The table lists change in volume per atom, substitution energy and distance to the site's neighbours for 8 point defects in crystals that contain rubidium, calculated with SevenNet-l3i5 in SevenNet.

\begin{tabular}{lrrrrr}
\hline
crystal & crystal structure & defect & change in volume (\%) & substitution energy (eV) & mean distance to neighbours (Å) \\
\hline
RbNiCl3 & P6\_3/mmc & Co-doped, cell of 30 atoms & 0.1 & -0.157 & 2.406 \\
RbF & rock salt & Cs-doped, cell of 32 atoms & 1.3 & 0.118 & 2.964 \\
Rb2Sc2Bi2S & I4/mmm & Sn-doped, cell of 35 atoms & 0.1 & 0.615 & 3.069 \\
CsRbCl2 & P4/mmm & Sr-doped, +2\% biaxial strain in the (001) plane, cell of 32 atoms & -0.1 & -1.501 & 3.229 \\
Cs2RbF3 & Fmmm & Se-doped, −1.2\% biaxial strain in the (110) plane, cell of 30 atoms & 2.5 & 4.777 & 3.283 \\
RbFe2As2 & I4/mmm & K-doped, cell of 25 atoms & -0.7 & -0.042 & 3.792 \\
RbZn4As3 & P4/mmm & Ca-doped, cell of 32 atoms & -2.1 & -0.458 & 3.973 \\
Rb & bcc & Cs-doped, cell of 32 atoms & 1.1 & 0.000 & 5.038 \\
\hline
\end{tabular}

A larger change in volume per atom mostly goes with a higher substitution energy. This does not hold for Cs-doped Rb and Sn-doped Rb2Sc2Bi2S. Although Cs-doped Rb has the larger change in volume per atom (1.1 % against 0.1 %), its substitution energy of 0.000 eV is lower than the 0.615 eV of Sn-doped Rb2Sc2Bi2S. The largest change in volume per atom belongs to Se-doped Cs2RbF3 (2.5 %), the smallest to Ca-doped RbZn4As3 (−2.1 %).